## Calculated density of states near the Fermi level, surface energy and work function for films with (100) faces

Below are density of states near the Fermi level, surface energy and work function of 10 films with (100) faces. All values come from PBE calculations in Quantum ESPRESSO 7.5.

| crystal | crystal structure | film | DOS within 0.2 eV of the Fermi level (states/eV per atom) | surface energy (J/m²) | work function (eV) |
|---|---|---|---|---|---|
| TiAl4Cu(100) | P4/nmm | 8.1 Å | 0.5 | 0.6 | 3.68 |
| Ir2SiGe(100) | P2_1 | 4.8 Å | 0.4 | 1.0 | 4.68 |
| LaPd2As2(100) | I4/mmm | 6.5 Å | 0.5 | 1.0 | 3.89 |
| Ir2B3(100) | C2/m | 5.2 Å | 0.3 | 1.6 | 5.56 |
| Ti2Si3Ge(100) | C2 | 8.5 Å | 0.5 | 1.7 | 4.22 |
| FeNi(100) | C2/m | 16.4 Å | 1.0 | 2.1 | 4.90 |
| TiSi2(100) | Fddd | 8.4 Å | 0.6 | 2.1 | 3.95 |
| Zr3Si2(100) | P4/mbm | 10.7 Å | 1.0 | 2.2 | 3.54 |
| TaNbAsP(100) | Imm2 | 10.1 Å | 0.6 | 2.4 | 4.62 |
| NbW(100) | Cmmm | 6.5 Å | 1.8 | 3.4 | 3.85 |

NbW(100) has the highest surface energy in the table, 3.4 J/m². The lowest surface energy, 0.6 J/m², belongs to TiAl4Cu(100). The surface energy and the density of states near the Fermi level largely follow each other: a higher surface energy usually comes with a higher density of states near the Fermi level. Against this tendency, Ir2B3(100) has a higher surface energy than TiAl4Cu(100) (1.6 J/m² against 0.6 J/m²) and still a lower density of states near the Fermi level (0.3 states/eV per atom against 0.5 states/eV per atom).